For 12 crystals that contain sulfur, the maximum zone-centre phonon frequency without LO shift and mean nearest-neighbour distance given here were calculated with Stillinger-Weber, using LAMMPS 22 Jul 2025.

| crystal | structure | max. phonon at Γ, no LO shift (cm⁻¹) | mean nearest-neighbour distance (Å) |
|---|---|---|---|
| ZnS | zinc blende | 473 | 2.34 |
| Zn8Se3S5 | P3m1 | 463 | 2.37 |
| Zn3SeS2 | P3m1 | 461 | 2.36 |
| ZnHgS2 | P3m1 | 449 | 2.39 |
| Zn5Cd3Se3S5 | Cm | 440 | 2.41 |
| Zn2Hg4Te3S3 | P3m1 | 431 | 2.56 |
| Zn2Cd2TeSeS2 | Amm2 | 420 | 2.47 |
| Zn2Cd2Se3S | Pm | 417 | 2.45 |
| Cd2HgS3 | I-4m2 | 376 | 2.53 |
| Cd3HgSeS3 | Pm | 371 | 2.54 |
| Cd2HgTe2S | Imm2 | 343 | 2.68 |
| CdHg2Te2S | P3m1 | 320 | 2.66 |

A tendency can be seen for the maximum zone-centre phonon frequency without LO shift to be lower in those crystals whose mean nearest-neighbour distance is larger. An exception is Zn2Hg4Te3S3 compared with Zn2Cd2Se3S: its mean nearest-neighbour distance is larger, 2.56 Å against 2.45 Å, yet its maximum zone-centre phonon frequency without LO shift, 431 cm⁻¹, is higher than the 417 cm⁻¹ of Zn2Cd2Se3S. The maximum zone-centre phonon frequency without LO shift ranges from 320 cm⁻¹ for CdHg2Te2S to 473 cm⁻¹ for ZnS.